The table below lists the densities of states near the Fermi level of 16 crystals that contain silver, as calculated with SCAN in VASP. It should be mentioned that the crystal structures had been relaxed with PBE before these values were calculated. Unlike the other columns, the mean atomic mass is not calculated but obtained from the formula of each crystal.

```
crystal	structure	mean atomic mass (u)	DOS within 0.2 eV of the Fermi level (states/eV per atom)
AgAuPb4	I422	188.94	0.38
InAgBi2	Immm	160.16	0.48
Cd2AgAuBi2	R3m	157.94	0.32
AgAu	CsCl type	152.42	0.28
CuAgBi2	Immm	147.34	0.40
InAg2Au	Heusler	131.88	0.27
InCdAgSb2	Cmc2_1	115.72	0.35
BaAgRhAs2	I-4m2	99.59	0.66
AgMo3	Pm-3n	98.93	0.69
SrAg4As2	R-3m	95.56	0.08
Co3Ag3Sn2	Pmm2	92.23	0.50
Ni3Ag3Sn2	Pmm2	92.14	0.60
AlCuAg2	P3m1	76.57	0.20
TiCo2Ag	P-6m2	68.40	0.74
InAgO2	P4/mmm	63.67	0.21
LiGa2AgSi2	P-3m1	51.74	0.18
```

No clear tendency links the mean atomic mass with the density of states near the Fermi level in this set of crystals.